For 11 crystals of space group P2/m that contain sulfur, the table gives volume per atom and lattice parameter b as calculated with LDA in VASP. The mean atomic mass is not a result of the calculations but follows directly from the formula.

| crystal | volume per atom (Å³) | mean atomic mass (u) | b (Å) |
|---|---|---|---|
| TaPtS4 | 18.6 | 84.05 | 3.4712 |
| HfNbV2S8 | 17.4 | 52.48 | 3.2590 |
| ScCdS2Cl | 21.2 | 51.39 | 3.5855 |
| InCdS2Cl | 22.6 | 65.36 | 3.6648 |
| AlCdS2Cl | 21.6 | 47.79 | 3.4228 |
| HfV2WS8 | 16.9 | 60.06 | 3.2214 |
| HfV2RuS8 | 16.5 | 53.16 | 3.3343 |
| Bi4Te3S3 | 28.8 | 131.49 | 4.1593 |
| HfV2MoS8 | 16.8 | 52.73 | 3.2157 |
| LiGaSeS | 17.0 | 46.92 | 3.5944 |
| HfPtS4 | 19.1 | 83.64 | 3.5615 |

On the whole, the crystals with a larger lattice parameter b are also those with a larger volume per atom, with some exceptions. Compare LiGaSeS with AlCdS2Cl: LiGaSeS has the larger lattice parameter b, 3.5944 Å against 3.4228 Å, and still its volume per atom (17.0 Å³) is smaller than that of AlCdS2Cl (21.6 Å³).

Likewise, HfV2RuS8 has a larger lattice parameter b than HfV2WS8 (3.3343 Å vs. 3.2214 Å), and still the volume per atom of HfV2RuS8, 16.5 Å³, is smaller than that of HfV2WS8, 16.9 Å³. For the 4 crystals that contain vanadium, the mean volume per atom comes to 16.9 Å³. The other crystals give a mean of 21.3 Å³. With 28.8 Å³, Bi4Te3S3 has the largest volume per atom in the table, while HfV2RuS8 has the smallest, 16.5 Å³.